# Computed density of states near the Fermi level and maximum atomic spin moment of vanadium-doped crystals

This table gives the density of states near the Fermi level and maximum atomic spin moment of 8 vanadium-doped crystals. The values are results of calculations with r2SCAN in the unnamed code. Before these calculations, all structures were relaxed with PBEsol.

| crystal | crystal structure | defect | DOS within 0.4 eV of the Fermi level (states/eV per atom) | max. spin moment of an atom (μB) |
|---|---|---|---|---|
| ScTe | NiAs type | V-doped, +1% biaxial strain in the (0001) plane, cell of 36 atoms | 0.7 | 2.55 |
| ZrHfTiN3 | P3m1 | V-doped, cell of 24 atoms | 0.3 | 1.66 |
| ZrHfTi2N4 | I-4m2 | V-doped, cell of 32 atoms | 0.4 | 1.61 |
| HfTi3CN3 | R3m | V-doped, +4.5% biaxial strain in the (0001) plane, cell of 32 atoms | 0.3 | 1.60 |
| Zr2HfTi2NbN6 | Amm2 | V-doped, cell of 24 atoms | 0.4 | 1.46 |
| HfTi2WO8 | Pmm2 | V-doped, cell of 24 atoms | 0.2 | 1.23 |
| Sr2RuSnO6 | I4/m | V-doped, cell of 40 atoms | 0.2 | 1.14 |
| Li5TiAs2N | P4/mmm | V-doped, cell of 36 atoms | 0.1 | 0.87 |

Among these crystals, the density of states near the Fermi level of V-doped ScTe is highest, namely 0.7 states/eV per atom. That of V-doped Li5TiAs2N is lowest, namely 0.1 states/eV per atom. A trend is visible. Crystals with a higher density of states near the Fermi level mostly show a larger maximum atomic spin moment. Not every pair follows this. V-doped Zr2HfTi2NbN6 has a density of states near the Fermi level of 0.4 states/eV per atom, and V-doped ZrHfTiN3 one of 0.3 states/eV per atom. The maximum atomic spin moment of V-doped Zr2HfTi2NbN6 is smaller, however, at 1.46 μB compared with 1.66 μB.